# Table of computed band gaps for crystals of two elements

Below we give the band gaps for 8 crystals of two elements, as calculated with r2SCAN+rVV10 in VASP 6.6.1. A preceding relaxation with r2SCAN+D3(BJ) provides the crystal structures used here. The mean atomic mass does not come from the calculations but follows directly from the formula.

```
crystal  structure  mean atomic mass (u)  band gap (eV)
SnS2          R-3m                 60.94           1.67
PCl5        P4/nmm                 34.70           1.55
AlTe          R-3m                 77.29           1.22
ZrS2     CdI2 type                 51.78           1.15
TiTe2     P6_3/mmc                101.02           0.00
TaSe2         R-3m                112.96           0.00
AuCl        I4/mmm                116.21           0.00
PtP2     CdI2 type                 85.68           0.00
```

A higher mean atomic mass mostly goes with a smaller band gap in this set. SnS2 and PCl5 illustrate a departure: the mean atomic mass is 60.94 u for SnS2 and 34.70 u for PCl5, but the band gap of SnS2 (1.67 eV) is larger than that of PCl5 (1.55 eV).